**Table of maximum shift of a host atom and maximum gap near the Fermi level for point defects in crystals that contain oxygen**

Below are maximum shift of a host atom and maximum gap near the Fermi level of 12 point defects in crystals that contain oxygen. All values were calculated with PBEsol in Quantum ESPRESSO.

| crystal | crystal structure | defect | max. shift of a host atom (Å) | max. gap near the Fermi level (eV) |
|---|---|---|---|---|
| ZnBe3O4 | I-42m | Zn vacancy, +0.5% biaxial strain in the (001) plane, cell of 31 atoms | 0.12 | 3.798 |
| LaYAl2O6 | R32 | Al-on-Y antisite, cell of 40 atoms | 0.40 | 4.218 |
| Zr2HfTiO8 | I-4 | Zr interstitial, cell of 25 atoms | 0.27 | 2.143 |
| HfSiSn2O8 | Immm | Hf-on-Sn antisite, cell of 24 atoms | 0.03 | 2.334 |
| MgGa2O4 | Imma | H interstitial, cell of 29 atoms | 0.25 | 2.482 |
| ZrO2 | P4_2/nmc | Zr interstitial, cell of 49 atoms | 0.17 | 2.257 |
| SiO2 | C2 | O interstitial, cell of 25 atoms | 0.87 | 4.627 |
| La2O3 | P-3m1 | O vacancy (6-fold site), cell of 29 atoms | 0.07 | 3.050 |
| GeO2 | Pbcn | O vacancy, cell of 23 atoms | 0.38 | 1.658 |
| GaInCu2O4 | P2/m | Cu interstitial, cell of 33 atoms | 0.47 | 0.331 |
| AlInO3 | P6_3/mmc | In interstitial, cell of 31 atoms | 1.19 | 0.770 |
| ScGa2InO6 | R3 | In-on-Sc antisite, cell of 40 atoms | 0.06 | 2.613 |

Sorting by maximum gap near the Fermi level gives no clear trend in maximum shift of a host atom. The 3 crystals that contain indium have a mean maximum gap near the Fermi level of 1.238 eV, the rest 2.952 eV.